## Crystals of space group P6/mmm compared by density and volume per atom

We calculated the density and volume per atom of 8 crystals of space group P6/mmm. The method was PBE, and the runs were done in VASP. The mean atomic mass is given by the composition. The calculations do not produce it.

```
crystal,mean atomic mass (u),density (g/cm³),volume per atom (Å³)
PtH5,33,5.86,9.46
Be2Ir,70,11.54,10.08
CuPt2,151,16.50,15.22
Os2Ge,151,16.07,15.61
LuCd3O2,91,8.43,17.86
Ti6C,43,3.92,18.10
TiAl2C2,25,2.25,18.61
BaSr2S3,68,2.14,52.83
```

In the table, BaSr2S3 has the largest volume per atom. That value is 52.83 Å³. At the other end sits PtH5, with 9.46 Å³. The volume per atom and the density tend to go opposite ways. A larger volume per atom usually comes with a lower density. There can be exceptions. Not every pair follows this. For Os2Ge, the volume per atom is 15.61 Å³, above the 9.46 Å³ of PtH5. But the density of Os2Ge is 16.07 g/cm³, which is higher than the 5.86 g/cm³ of PtH5. Here Os2Ge beats PtH5 in density. Its volume per atom is larger, so that cannot be it. Its atoms are heavier, at 151 u on average against 33 u. Since density is mean atomic mass over volume per atom, that settles it.